The table below gives calculated values of the maximum atomic spin moment and gap between filled and empty levels for 9 point defects in crystals that contain oxygen. All calculations used DD-RSH-CAM as implemented in the unnamed code. The crystal structures used here had previously been relaxed with r2SCAN.

<table>
<tr><th>crystal</th><th>crystal structure</th><th>defect</th><th>max. spin moment of an atom (μB)</th><th>gap between filled and empty levels (eV)</th></tr>
<tr><td>Y2Si2O7</td><td>C2/m</td><td>Sr-doped, cell of 33 atoms</td><td>0.371</td><td>1.58</td></tr>
<tr><td>Ca2VO3</td><td>C2/m</td><td>O vacancy (next to 3 Ca and 3 V), cell of 47 atoms</td><td>2.451</td><td>3.08</td></tr>
<tr><td>WO3</td><td>P4/ncc</td><td>Fe-doped, cell of 32 atoms</td><td>4.006</td><td>0.91</td></tr>
<tr><td>La2MgGeO6</td><td>R-3</td><td>In-doped, cell of 40 atoms</td><td>0.127</td><td>0.00</td></tr>
<tr><td>TiO2</td><td>I4_1/amd</td><td>La-doped, cell of 30 atoms</td><td>0.301</td><td>1.01</td></tr>
<tr><td>GeNi2O4</td><td>spinel</td><td>Li-doped, cell of 28 atoms</td><td>1.830</td><td>0.00</td></tr>
<tr><td>Cd2SnO4</td><td>Pbam</td><td>Ag-doped, cell of 28 atoms</td><td>0.543</td><td>3.16</td></tr>
<tr><td>ZrO2</td><td>P2_1/c</td><td>Cd-doped, cell of 24 atoms</td><td>0.770</td><td>2.11</td></tr>
<tr><td>SiO2</td><td>C2/c</td><td>Br-doped, cell of 36 atoms</td><td>0.138</td><td>5.22</td></tr>
</table>

For these crystals, knowing the maximum atomic spin moment gives little indication of the gap between filled and empty levels.